# Calculated formation energy and mean nearest-neighbour distance of crystals that contain titanium

In this round I calculated formation energy and mean nearest-neighbour distance for 10 crystals that contain titanium using Quantum ESPRESSO with PBE, and I list the values here. Unlike the other columns, the mean atomic mass needs no calculation beyond the formula.

| crystal | formation energy (eV/atom) | mean nearest-neighbour distance (Å) | mean atomic mass (u) |
|---|---|---|---|
| TiW2 (I4/mmm) | -0.05 | 2.725 | 139 |
| Hf2TiMoSi4 (Pmmm) | -0.35 | 2.607 | 77 |
| Ti6PdIr (P-6m2) | -0.31 | 2.738 | 73 |
| TiNb (Cmmm) | 0.04 | 2.835 | 70 |
| TiTaNbC3 (I4mm) | -0.76 | 2.179 | 60 |
| Hf3TiO8 (I-42m) | -3.36 | 1.983 | 59 |
| ZrTiSi2 (Pmmn) | -0.56 | 2.626 | 49 |
| TiMoSi4 (F222) | -0.51 | 2.517 | 43 |
| Ti2NbN3 (I4/mmm) | -1.49 | 2.113 | 38 |
| LiTi2O4 (spinel) | -2.87 | 2.010 | 24 |

I see a general tendency for a larger mean nearest-neighbour distance to go with a higher formation energy. I note an exception in Ti6PdIr compared with TiW2: its mean nearest-neighbour distance is larger (2.738 Å versus 2.725 Å), while its formation energy is lower (-0.31 eV/atom versus -0.05 eV/atom). TiNb comes out with the largest mean nearest-neighbour distance in the table, 2.835 Å, while the smallest mean nearest-neighbour distance, 1.983 Å, belongs to Hf3TiO8.